The table lists the mean nearest-neighbour distance and band gap of 6 crystals of space group P-3m1, calculated with r2SCAN+rVV10 in the unnamed code. The mean atomic mass is given by the composition and needs no calculation.

| crystal | mean nearest-neighbour distance (Å) | mean atomic mass (u) | band gap (eV) |
|---|---|---|---|
| BaMg2As2 | 2.826 | 67.2 | 1.4 |
| ZrSnS4 | 2.569 | 56.4 | 1.2 |
| Al3Pt2 | 2.510 | 94.2 | 0.0 |
| Al3Co2 | 2.397 | 39.8 | 0.0 |
| Al3Rh2 | 2.495 | 57.4 | 0.0 |
| Al3Ir2 | 2.492 | 93.1 | 0.0 |

Most crystals with a larger band gap also show a larger mean nearest-neighbour distance.